The table below lists the electron affinity and minimum direct gap of 13 films with (001) faces, all calculated with r2SCAN+rVV10 in the unnamed code.

| crystal | crystal structure | film | electron affinity (eV) | minimum direct gap (eV) |
|---|---|---|---|---|
| SrGeF6(001) | Fm-3m | 12.6 Å | 2.4 | 6.8 |
| NaMgF3(001) | Pnma | 8.0 Å | 1.7 | 6.7 |
| BeO(001) | P4_2/mnm | 12.1 Å | 1.2 | 6.1 |
| ZrSiO4(001) | I4_1/a | 10.5 Å | 3.2 | 4.7 |
| BaMoO4(001) | I4_1/a | 6.3 Å | 2.5 | 4.4 |
| MgO(001) | rock salt | 12.6 Å | 1.2 | 4.2 |
| ZnMoO4(001) | P2/c | 4.9 Å | 4.5 | 3.7 |
| TaInO4(001) | P2/c | 7.8 Å | 3.7 | 3.2 |
| MoPbO4(001) | I4_1/a | 9.0 Å | 4.4 | 2.9 |
| TiO2(001) | I4_1/amd | 7.2 Å | 4.6 | 2.3 |
| ZnGeO3(001) | Pnma | 10.0 Å | 5.3 | 2.2 |
| CdO(001) | rock salt | 9.4 Å | 4.7 | 1.7 |
| PbS(001) | rock salt | 9.0 Å | 3.4 | 1.2 |

Crystals with a larger minimum direct gap tend to have a smaller electron affinity, though not necessarily without exceptions. One departure concerns ZnMoO4(001) and PbS(001). With 3.7 eV, ZnMoO4(001) has a larger minimum direct gap than PbS(001) with 1.2 eV, but its electron affinity is larger: 4.5 eV compared with 3.4 eV.